Calculated minimum direct gaps of crystals of space group I-42m

For 7 crystals of space group I-42m, the minimum direct gaps were calculated with GLLB-SC in GPAW and are given in the table. Relaxation of the structures was done first, with r2SCAN. Mean atomic mass comes from the formula alone, not from the calculations.

```
crystal     mean atomic mass (u)  minimum direct gap (eV)
Ga3InAs4                    78.0                      0.6
RbScTi2O6                   32.2                      3.9
Si7Ge                       33.7                      1.1
Si7C                        26.1                      0.8
Ba6SiGeO10                  60.3                      6.0
Mg4Te3Se                    69.9                      4.3
Cd4Te3Se                   113.9                      1.3
```

The largest minimum direct gap in the table belongs to Ba6SiGeO10 (6.0 eV), the smallest to Ga3InAs4 (0.6 eV). Sorting by minimum direct gap gives no recognisable order in mean atomic mass.